The formation energy, density and volume per atom of crystals of space group Amm2

Calculations with r2SCAN in the unnamed code give the formation energy, density and volume per atom of the 10 crystals of space group Amm2 listed in the table below. One column stands apart: the mean atomic mass is fixed by the formula and is not a result of the calculations.

| crystal | formation energy (eV/atom) | mean atomic mass (u) | density (g/cm³) | volume per atom (Å³) |
|---|---|---|---|---|
| Al3B3SbN5 | -0.3588 | 25.4 | 3.1 | 13.6 |
| Nb6PbSe16 | -0.5717 | 88.2 | 5.5 | 26.5 |
| Zr2HfNbO8 | -3.4199 | 48.5 | 7.3 | 11.1 |
| TiCo4Mo5Si6 | -0.4352 | 58.2 | 7.5 | 12.9 |
| Zr2HfTi2NbN6 | -1.7657 | 52.8 | 8.0 | 11.0 |
| InCuSn | 0.1109 | 99.0 | 8.0 | 20.7 |
| Rh3OsB8 | -0.1373 | 48.8 | 8.8 | 9.2 |
| Hf3Nb3B4 | -0.6089 | 85.7 | 10.5 | 13.6 |
| ScZrAgHg5 | -0.1900 | 155.9 | 12.4 | 20.8 |
| MnAl2Re3 | -0.2000 | 111.3 | 13.6 | 13.6 |

Of all the crystals in the table, Nb6PbSe16 has the largest volume per atom, 26.5 Å³, and Rh3OsB8 the smallest, 9.2 Å³. A larger volume per atom mostly goes together with a higher mean atomic mass in this table, although some crystals depart from this. Exceptions exist, and Al3B3SbN5 and Zr2HfTi2NbN6 provide one. Although Al3B3SbN5 has the larger volume per atom of the two, 13.6 Å³ against 11.0 Å³, its mean atomic mass of 25.4 u is lower than that of Zr2HfTi2NbN6, 52.8 u. A similar volume per atom does not mean a similar mean atomic mass, as InCuSn and ScZrAgHg5 show. Their volume per atom is 20.7 Å³ and 20.8 Å³, their mean atomic mass 99.0 u and 155.9 u. Among the 3 crystals that contain hafnium, the mean volume per atom is 11.9 Å³. The remaining crystals have a mean of 16.8 Å³.